## Calculated density of states near the Fermi level and defect formation energy for point defects in crystals that contain indium

Calculations with PBEsol in SIESTA gave the density of states near the Fermi level and defect formation energy for 9 point defects in crystals that contain indium, which are tabulated below.

```
crystal,crystal structure,defect,DOS within 0.4 eV of the Fermi level (states/eV per atom),defect formation energy (eV)
Mn6GaInC2,Fm-3m,"Ga vacancy, cell of 39 atoms",0.85,3.3
In2Ni3S2,R-3m,"In vacancy (8-fold site), cell of 27 atoms",0.48,1.8
LiIn2Ru,Heusler,"Ru vacancy, cell of 31 atoms",0.44,-0.2
InAu2Sn2Sb,P-4m2,"Sn-on-Sb antisite, cell of 24 atoms",0.39,-0.3
In3Au2Sn,R3m,"Au vacancy (next to 7 In and 1 Sn), cell of 23 atoms",0.39,0.9
In2AuSb2,P-1,"Au-on-In antisite, cell of 30 atoms",0.38,0.4
Ga2InB2Sb5,R3m,"Cu interstitial, cell of 31 atoms",0.20,1.6
GaIn4Sb5,R3m,"Sb interstitial, cell of 31 atoms",0.10,2.0
InN,rock salt,"N vacancy, cell of 31 atoms",0.08,1.7
```

The density of states near the Fermi level ranged from 0.08 states/eV per atom for the N vacancy in InN to 0.85 states/eV per atom for the Ga vacancy in Mn6GaInC2. We found no systematic connection between the defect formation energy and the density of states near the Fermi level here.